Listed below are the volume per atom and minimum direct gap of 9 crystals that contain zirconium, as calculated in VASP 6.6.1 with PBE.

| crystal | structure | volume per atom (Å³) | minimum direct gap (eV) |
|---|---|---|---|
| ZrTiSi2O8 | P1 | 21.8 | 4.2 |
| ZrSiO4 | P2_12_12 | 10.3 | 3.2 |
| ZrMo2O8 | C2/c | 13.5 | 3.0 |
| ZrTi3O8 | P2 | 11.1 | 2.7 |
| ZrSi4GeN8 | Pm | 12.0 | 2.6 |
| ZrHf2Pb3O9 | P4/mmm | 14.4 | 2.5 |
| ZrSi2Ge2SnN8 | Pm | 13.4 | 1.9 |
| ZrSiO4 | Pmmm | 10.8 | 1.4 |
| ZrS2 | P4_2/nmc | 20.8 | 0.9 |

For the crystals considered here, the volume per atom and the minimum direct gap vary largely independently of each other. The largest volume per atom in the table belongs to ZrTiSi2O8, at 21.8 Å³, while the smallest is that of ZrSiO4 (P2_12_12), at 10.3 Å³.